### Crystals of space group F-43m: elastic constant C44, minimum optical phonon frequency and elastic constant C11

Elastic constant C44, minimum optical phonon frequency and elastic constant C11 were calculated for 9 crystals of space group F-43m with PET-OMat-S in UPET 0.3.1 and are collected below. The mean atomic mass column comes from the formula, not from the calculations.

```
crystal    C44 (GPa)  min. optical phonon at Γ (cm⁻¹)  mean atomic mass (u)  C11 (GPa)
TiNi4Mo          102                            66.35                  63.1      300.8
TiMnRhGe          98                           206.61                  69.6      339.1
ErNbMo4           57                           143.58                 107.3      241.3
NaLiZr4O8         50                            86.82                  37.3      132.9
ScAlCdAg          47                           111.54                  73.1       84.7
LaLuFe4           38                           115.63                  89.5      114.7
Mg2GaTl           10                            80.80                  80.7       36.5
LaGdCo4            8                            87.19                  88.6      104.7
LaScCrGa6          1                            77.94                  72.7      165.7
```

In most rows a higher elastic constant C44 goes with a higher elastic constant C11. ScAlCdAg and LaScCrGa6 go against the trend. Elastic constant C44: 47 GPa and 1 GPa. Elastic constant C11: 84.7 GPa and 165.7 GPa, so the elastic constant C11 of ScAlCdAg is lower. Range of elastic constant C11: from 36.5 GPa for Mg2GaTl to 339.1 GPa for TiMnRhGe. Caveat: some of these crystals exist only on paper, and calculations of this kind do not show which of them can be made.